Using Quantum ESPRESSO with PBEsol, we calculated the density and minimum direct gap of 19 crystals that contain sodium, and the results are collected in the table. Unlike the other columns, the mean atomic mass comes directly from the formula, not from calculation.

| crystal | density (g/cm³) | mean atomic mass (u) | minimum direct gap (eV) |
|---|---|---|---|
| NaTcO4 (I4_1/a) | 3.7 | 30.7 | 2.9 |
| Na2ClF (P4/mmm) | 2.3 | 25.1 | 5.2 |
| NaSbSe2 (R-3m) | 5.0 | 75.7 | 0.9 |
| Na2Cd3Te4 (P-43m) | 4.9 | 99.3 | 0.9 |
| NaGaF4 (R-3m) | 4.2 | 28.1 | 4.9 |
| Na2TeH2O (Pm) | 3.0 | 31.9 | 1.5 |
| Na3LiCl4 (P-43m) | 1.7 | 27.2 | 4.9 |
| NaIO3 (P2_13) | 4.2 | 39.6 | 3.8 |
| NaClF2 (R-3m) | 2.5 | 24.1 | 3.4 |
| NaZn2TlF6 (Pmm2) | 5.9 | 47.2 | 4.3 |
| Ba2NaIO6 (Fm-3m) | 6.0 | 52.1 | 2.4 |
| NaCl (P6_3/mmc) | 1.8 | 29.2 | 4.7 |
| NaSr2AuO4 (P4/mmm) | 6.6 | 57.4 | 1.5 |
| K2Na2I2O (I4/mmm) | 3.1 | 56.3 | 1.4 |
| Na3PN2O6 (Imm2) | 2.2 | 18.7 | 2.4 |
| NaI (CsCl type) | 3.9 | 74.9 | 2.7 |
| NaNb2AgO6 (R3) | 5.7 | 41.3 | 2.0 |
| NaCuI2O6 (Pc) | 4.5 | 43.6 | 1.2 |
| NaPF6 (Fm-3m) | 2.3 | 21.0 | 7.2 |

Among all entries, NaSr2AuO4 shows the highest density (6.6 g/cm³) and Na3LiCl4 the lowest (1.7 g/cm³). Crystals with a higher mean atomic mass mostly have a higher density as well, though not without exceptions. NaI and NaNb2AgO6 run against this tendency: NaI has the higher mean atomic mass of the two (74.9 u against 41.3 u), yet its density is lower (3.9 g/cm³ against 5.7 g/cm³). Despite heavier atoms, NaI is less dense than NaNb2AgO6. Its volume per atom is 31.7 Å³, against 12.0 Å³. Since density is mean atomic mass divided by volume per atom, this accounts for the difference.